Crystals of four elements: band gaps

Below are band gaps for 13 crystals of four elements. The values come from HSEsol calculations run in VASP. All crystals were relaxed with PBE first. Unlike the other columns, the mean atomic mass needs no calculation. The formula fixes it.

| crystal | structure | band gap (eV) | mean atomic mass (u) |
|---|---|---|---|
| Hg6Te2SeS3 | P31m | 0.00 | 136.2 |
| Pt2Pb3SeS4 | Cm | 0.00 | 121.9 |
| BaSr2PbO | P4/mmm | 0.00 | 107.2 |
| Be2Cd2TeS3 | P3m1 | 0.32 | 58.3 |
| CaHfTeO2 | I4mm | 0.58 | 75.6 |
| K2Au2GeSe4 | Fddd | 2.06 | 95.6 |
| BaSn3Pb2O9 | P4/mmm | 2.35 | 70.1 |
| Ti2SnPb3O9 | P4/mmm | 2.95 | 65.3 |
| Na3Li4AgS4 | P-43m | 3.21 | 27.7 |
| Li3PSe2S2 | Fmm2 | 3.21 | 34.2 |
| ZrHfTi2O8 | P-1 | 3.60 | 41.1 |
| HfTiPb2O6 | Fm-3m | 3.86 | 73.7 |
| LaAl2BiO6 | P4/nbm | 3.93 | 49.8 |

Split the table into the 3 crystals that contain tellurium and the rest. The mean band gap is 0.30 eV in the first group and 2.52 eV in the second. Crystals with a higher mean atomic mass mostly have a smaller band gap. Against the trend, HfTiPb2O6 has a higher mean atomic mass than Be2Cd2TeS3, 73.7 u against 58.3 u, and a band gap that is larger, 3.86 eV against 0.32 eV. Also against the tendency: LaAl2BiO6 has a higher mean atomic mass than Na3Li4AgS4 (49.8 u and 27.7 u), while its band gap is larger (3.93 eV and 3.21 eV).